Sheets that contain bismuth: interlayer binding energy and mean nearest-neighbour distance

Below are the interlayer binding energy and mean nearest-neighbour distance of 6 sheets that contain bismuth. All values come from calculations with MACE-MPA-0+D3(BJ) in MACE.

```
crystal                                form  binding energy of the two layers (J/m²)  mean nearest-neighbour distance (Å)
Bi2Te3        parallel, Te over a deeper Te                                     0.49                               3.0974
BiSbTe2S            turned 180°, Te over Sb                                     0.39                               2.9702
Bi2Te2Se            turned 180°, Te over Bi                                     0.43                               3.0529
BiSbTeSe2              parallel, Se over Te                                     0.38                               2.9075
BiSbTe2Se           turned 180°, Te over Bi                                     0.42                               2.9813
BiSbTe3    turned 180°, Te over a deeper Te                                     0.47                               3.0538
```

Among these crystals, Bi2Te3 has the highest interlayer binding energy, at 0.49 J/m², while BiSbTeSe2 has the lowest, at 0.38 J/m². Here the mean nearest-neighbour distance and the interlayer binding energy put the crystals in one and the same order. Averaged over the 3 crystals that contain selenium, the interlayer binding energy comes to 0.41 J/m². For the others the mean is 0.45 J/m².